For 9 crystals of space group I-4, we calculated the formation energies using PBEsol as implemented in VASP, and the results are collected here. The mean atomic mass is set by the formula, not by the calculations.

```
crystal,formation energy (eV/atom),mean atomic mass (u)
SrCaHfNbO6,-3.17,49.5
BeMoO4,-2.29,28.2
MgCu4O5,-0.89,35.8
ScInAg2S4,-0.76,63.0
CaMgW2S8,-0.70,57.4
CaCu2PbSe4,-0.52,86.3
Cu2HgSnTe4,-0.12,119.6
Au2GePbSe4,-0.07,123.7
SiSnPb2P4,0.07,85.6
```

The mean atomic mass and the formation energy broadly rise together: where the mean atomic mass is higher, the formation energy is mostly higher. Cu2HgSnTe4 and SiSnPb2P4 go against this trend: Cu2HgSnTe4 has the higher mean atomic mass of the two (119.6 u against 85.6 u), yet its formation energy is lower (−0.12 eV/atom against 0.07 eV/atom). In this set, the formation energy spans −3.17 eV/atom (SrCaHfNbO6) to 0.07 eV/atom (SiSnPb2P4). For the 3 crystals that contain oxygen, the formation energy averages −2.12 eV/atom. The other crystals average −0.35 eV/atom.